## Mean nearest-neighbour distance, formation energy and density for a set of crystals that contain sulfur

The table below lists the mean nearest-neighbour distance, formation energy and density of 8 crystals that contain sulfur, all calculated with PBEsol in VASP.

| crystal | structure | mean nearest-neighbour distance (Å) | formation energy (eV/atom) | density (g/cm³) |
|---|---|---|---|---|
| CaYAsS | P4/mmm | 2.85 | -1.844 | 4.23 |
| Cs6ZnSnS6 | Cm | 2.78 | -1.072 | 3.93 |
| SbAsTe2S | Pm | 2.65 | -0.070 | 5.84 |
| CdHg4S5 | Imm2 | 2.54 | -0.262 | 7.03 |
| Zn5TeSe2S2 | I-4m2 | 2.41 | -0.643 | 5.08 |
| Zn3Se2S | R3 | 2.37 | -0.704 | 5.01 |
| Pt2SeS | P4_2 | 2.36 | -0.328 | 11.45 |
| Y4S3O3 | Pnc2 | 2.30 | -2.722 | 4.09 |

On the whole, the density is higher where the formation energy is higher. SbAsTe2S and Pt2SeS show that the rule can fail. The formation energy is higher for SbAsTe2S (-0.070 eV/atom) than for Pt2SeS (-0.328 eV/atom), whereas the density is lower for SbAsTe2S (5.84 g/cm³) than for Pt2SeS (11.45 g/cm³). Of the crystals listed, SbAsTe2S has the highest formation energy, -0.070 eV/atom, and Y4S3O3 the lowest, -2.722 eV/atom.